Comparing volume per atom, minimum optical phonon frequency and maximum zone-centre phonon frequency without LO shift across crystals of space group Fm-3m

We calculated volume per atom, minimum optical phonon frequency and maximum zone-centre phonon frequency without LO shift for 13 crystals of space group Fm-3m. The method was GFN1-xTB and the program was tblite. The results are collected in the table below. The mean atomic mass follows from the formula alone. No calculation of the crystal is needed for it.

| crystal | volume per atom (Å³) | min. optical phonon at Γ (cm⁻¹) | mean atomic mass (u) | max. phonon at Γ, no LO shift (cm⁻¹) |
|---|---|---|---|---|
| Ir7Sb | 14.2 | 73 | 183.41 | 220.70 |
| AlPd7 | 15.4 | 66 | 96.49 | 212.27 |
| Ir7W | 15.3 | 62 | 191.17 | 142.63 |
| Pt7Sn | 16.6 | 67 | 185.53 | 176.85 |
| CdAg6Cl8 | 22.5 | 21 | 69.55 | 236.10 |
| ZnAg6Cl8 | 22.5 | 23 | 66.41 | 236.88 |
| TiIr7 | 15.0 | 84 | 174.18 | 172.25 |
| Rh7Sn | 14.0 | 121 | 104.89 | 247.54 |
| AlIr7 | 14.3 | 73 | 171.57 | 270.65 |
| AlRh7 | 13.5 | 109 | 93.42 | 276.26 |
| Rh7W | 14.4 | 93 | 113.03 | 219.68 |
| MgAg6Cl8 | 22.2 | 23 | 63.67 | 240.35 |
| TiRh7 | 14.2 | 104 | 96.03 | 226.56 |

Sorting the rows by minimum optical phonon frequency reveals a pattern. Crystals whose minimum optical phonon frequency is higher tend to have a volume per atom that is smaller, though not in every case. Not every pair fits. Compare Rh7W (minimum optical phonon frequency 93 cm⁻¹, volume per atom 14.4 Å³) with Ir7Sb (minimum optical phonon frequency 73 cm⁻¹, volume per atom 14.2 Å³). The minimum optical phonon frequency is higher for Rh7W, and yet the volume per atom is larger.

The same kind of exception appears for Pt7Sn and Ir7W. Although Pt7Sn has the higher minimum optical phonon frequency of the two (67 cm⁻¹ against 62 cm⁻¹), its volume per atom of 16.6 Å³ is larger than that of Ir7W, which is 15.3 Å³. Of the crystals in the table, 3 contain chlorine. These have a mean volume per atom of 22.4 Å³. The other crystals have a mean of 14.7 Å³.